# Table of band gaps for crystals of space group R3m that contain arsenic

The following table contains calculated values: the band gaps of 11 crystals of space group R3m that contain arsenic, obtained with HSE06 in VASP 6.6.1. The geometries entering these calculations come from an earlier relaxation with PBE. The mean atomic mass is not a result of the calculations. It follows directly from the chemical formula.

| crystal | band gap (eV) | mean atomic mass (u) |
|---|---|---|
| Ga2In3Sb3As2 | 0.000 | 99.90 |
| Al2In3Sb2As3 | 0.000 | 86.67 |
| Al2Ga3Sb2As3 | 0.306 | 73.14 |
| AlInAs2 | 1.155 | 72.91 |
| AlBAs2 | 1.195 | 46.91 |
| Al7Sb3As4 | 1.252 | 60.99 |
| AlInAsP | 1.387 | 61.92 |
| K4BeAsP | 1.644 | 38.76 |
| Li2Zn2AsP | 1.761 | 41.76 |
| Al3GaAs3P | 1.999 | 50.80 |
| Al4AsP3 | 2.038 | 34.47 |

A mean band gap of 0.390 eV is found for the 4 crystals that contain antimony, compared with 1.597 eV for the rest. A tendency can be seen in the table: a larger band gap mostly comes with a lower mean atomic mass.

Not every pair follows this pattern. For AlInAsP the band gap is 1.387 eV and for AlBAs2 it is 1.195 eV, so AlInAsP has the larger band gap, yet the mean atomic mass of AlInAsP, 61.92 u, is higher than the 46.91 u of AlBAs2. Likewise, Al3GaAs3P has a larger band gap than K4BeAsP, 1.999 eV as opposed to 1.644 eV, but its mean atomic mass of 50.80 u is higher than that of K4BeAsP, which is 38.76 u.